For 8 crystals that contain cobalt we computed the degree of spin polarisation near the Fermi level, Young's modulus, maximum zone-centre phonon frequency without LO shift and net spin moment per atom at the r2SCAN level in VASP. The results are given in the following table.

| crystal | structure | degree of spin polarisation (%) | Young's modulus (GPa) | max. phonon at Γ, no LO shift (cm⁻¹) | net moment per atom (μB) |
|---|---|---|---|---|---|
| FeCo3 | Cu3Au type | 58 | 185 | 313 | 2.0 |
| MnCo2Ge | Heusler | 78 | 274 | 286 | 1.3 |
| CoNi3 | Cu3Au type | 83 | 195 | 284 | 1.0 |
| CoNi | P4/mmm | 64 | 242 | 277 | 1.3 |
| MnCo | CsCl type | 82 | 286 | 275 | 2.0 |
| TiCo | CsCl type | 66 | 223 | 244 | 0.4 |
| TiCo2Sn | Heusler | 99 | 233 | 234 | 0.5 |
| HfCo | CsCl type | 63 | 216 | 182 | 0.5 |

As a rule of thumb for this table, the higher the maximum zone-centre phonon frequency without LO shift, the larger the net spin moment per atom, although the trend is not strict. For MnCo2Ge against MnCo it works the other way: the higher maximum zone-centre phonon frequency without LO shift belongs to MnCo2Ge (286 cm⁻¹ against 275 cm⁻¹), but the net spin moment per atom of MnCo2Ge is smaller (1.3 μB against 2.0 μB). The maximum zone-centre phonon frequency without LO shift is highest for FeCo3 (313 cm⁻¹) and lowest for HfCo (182 cm⁻¹).